For 14 crystals of space group P6/mmm, the density, elastic constant C44 and shear modulus were calculated with PBEsol in the unnamed code and are given in the table.

| crystal | density (g/cm³) | C44 (GPa) | shear modulus (GPa) |
|---|---|---|---|
| TiNbB4 | 5.838 | 265 | 253 |
| ThLaRu6B4 | 10.650 | 93 | 105 |
| ThRu3B2 | 11.639 | 93 | 109 |
| IrSn | 13.177 | 71 | 86 |
| MoO3 | 4.019 | 55 | 107 |
| In2Ni3Sn | 8.676 | 51 | 55 |
| ThV2H2 | 9.077 | 46 | 34 |
| In2Ni3Au | 10.213 | 40 | 46 |
| YPt6B2 | 14.701 | 21 | 54 |
| WS3 | 4.263 | 18 | 42 |
| WSe3 | 5.505 | 14 | 31 |
| CaPt6B2 | 14.146 | 13 | 44 |
| NaHg2 | 10.117 | 10 | 14 |
| LiCu2 | 6.098 | 4 | 23 |

YPt6B2 has the highest density of the table, 14.701 g/cm³, and MoO3 the lowest, 4.019 g/cm³. For these crystals, the shear modulus shows no clear dependence on the density. A mean density of 11.395 g/cm³ is found for the 5 crystals that contain boron, compared with 7.905 g/cm³ for the rest.